Results for crystals that contain nitrogen: formation energy, Young's modulus and minimum optical phonon frequency

For 8 crystals that contain nitrogen, the formation energy, Young's modulus and minimum optical phonon frequency were calculated with PET-OMAD-S using UPET 0.3.1 and are given below.

```
crystal	formation energy (eV/atom)	Young's modulus (GPa)	min. optical phonon at Γ (cm⁻¹)
Al2GaAs2N (P3m1)	-0.37	88	55.28
Y3Ga2InN6 (P3m1)	-0.89	103	46.48
AlIn4N5 (R3m)	-0.23	146	52.76
AlW2N3 (P3m1)	-0.59	187	32.29
Y2InN3 (Immm)	-1.19	233	107.05
MoN (WC type)	-0.53	328	483.47
ScB3N4 (P-43m)	-0.79	340	379.90
Ti2VCN2 (I4mm)	-1.40	414	192.67
```

Crystals with a higher minimum optical phonon frequency tend to have a higher Young's modulus as well. Al2GaAs2N departs from this trend: its minimum optical phonon frequency of 55.28 cm⁻¹ exceeds the 32.29 cm⁻¹ of AlW2N3, yet its Young's modulus of 88 GPa is lower than the 187 GPa of AlW2N3. The highest minimum optical phonon frequency belongs to MoN (483.47 cm⁻¹), the lowest to AlW2N3 (32.29 cm⁻¹).